We have now calculated the bulk modulus, formation energy and elastic constant C11 for 14 crystals of three elements, using PET-OMat-S in UPET 0.3.1, and the results are collected in the table.

```
crystal                    bulk modulus (GPa)  formation energy (eV/atom)  C11 (GPa)
Ta2MoC3 (P-3m1)                        314.69                     -0.3797        524
Nb3V2N5 (R-3m)                         275.64                     -0.9457        402
HfTaC2 (P4/mmm)                        271.18                     -0.8517        516
NiRuSi (P-62m)                         210.37                     -0.3574        317
Nb6AlPt (P-4m2)                        166.09                     -0.3109        284
Y3InN4 (P4/mmm)                        149.15                     -1.2679        293
VGeN2 (R-3m)                           118.94                     -0.1412        297
Al2CoCu (R3m)                          115.00                     -0.0261        169
Cd3Cu7Ag2 (P-4m2)                      101.16                      0.0722        118
SrAuH3 (cubic perovskite)               73.23                     -0.3083        107
MgTiHg6 (P-6m2)                         51.95                      0.0354         68
SiSn2Pb (R3m)                           37.21                      0.2227         69
Sn4SeS7 (R3m)                           37.15                     -0.3768         75
Li6ScPb (R-3m)                          23.01                     -0.0359         47
```

Ta2MoC3 comes out on top for elastic constant C11 with 524 GPa, while Li6ScPb sits at the bottom with 47 GPa. Where the bulk modulus is higher, the elastic constant C11 is usually higher too. Nb6AlPt and VGeN2 go against this. The bulk modulus of Nb6AlPt is higher (166.09 GPa versus 118.94 GPa), but its elastic constant C11, 284 GPa, is lower than the 297 GPa of VGeN2.